For 9 crystals of four elements, the table lists maximum atomic spin moments. These are calculated values, obtained with PBE in VASP 6.6.1. Unlike the other values, the mean atomic mass does not depend on the calculations, only on the formula.

| crystal | structure | mean atomic mass (u) | max. spin moment of an atom (μB) |
|---|---|---|---|
| CoRuSiGe | Pm | 65.2 | 0.55 |
| Mg3CdNi2Te6 | Pm | 89.0 | 0.70 |
| ZrRuPb2O6 | R3m | 70.3 | 1.39 |
| NdCoAuSi3 | P-6m2 | 80.7 | 3.09 |
| MnCr11AsP6 | Pm | 46.7 | 1.63 |
| SrCaVO4 | I4mm | 34.7 | 0.78 |
| TaNbV2O8 | Imm2 | 42.0 | 1.74 |
| MgV6As3P | P-6m2 | 53.2 | 0.00 |
| La2NiSnO6 | P2_1/c | 55.1 | 1.56 |

Of all the crystals here, NdCoAuSi3 has the largest maximum atomic spin moment (3.09 μB) and MgV6As3P the smallest (0.00 μB). As far as this table goes, knowing the maximum atomic spin moment of a crystal tells you little about its mean atomic mass.